For 16 crystals that contain magnesium, VASP 6.6.1 calculations at the LDA level give the static permittivity, transverse speed of sound and longitudinal speed of sound shown below.

| crystal | structure | static relative permittivity | transverse speed of sound (km/s) | longitudinal speed of sound (km/s) |
|---|---|---|---|---|
| MgBe2As2 | P-3m1 | 18 | 3.5 | 6.0 |
| MgBe2P2 | P-3m1 | 17 | 5.0 | 8.5 |
| SrMgO2 | R-3m | 16 | 3.7 | 6.7 |
| Mg4CdO5 | Immm | 14 | 4.6 | 8.0 |
| MgS | rock salt | 14 | 4.6 | 7.6 |
| Ca2MgO3 | P-3m1 | 14 | 5.0 | 8.5 |
| Mg2ZnO3 | P-3m1 | 13 | 4.7 | 8.2 |
| MgZnGe2O6 | R3 | 12 | 3.9 | 7.4 |
| MgZnSn2O6 | R3 | 12 | 3.3 | 6.5 |
| Mg4ZnO5 | Immm | 11 | 5.2 | 8.8 |
| MgBe2N2 | P-3m1 | 11 | 7.6 | 11.9 |
| Mg2SiGeO6 | R3 | 10 | 5.2 | 9.0 |
| MgZn2Se3 | Imm2 | 9 | 2.2 | 4.5 |
| Mg4TeSe2S | Amm2 | 7 | 2.1 | 4.6 |
| MgS | zinc blende | 7 | 3.0 | 6.4 |
| MgO | zinc blende | 6 | 4.1 | 8.2 |

Static permittivity and transverse speed of sound are not clearly related in these data. Mean static permittivity: 15 for the 3 crystals that contain beryllium, 11 for the rest.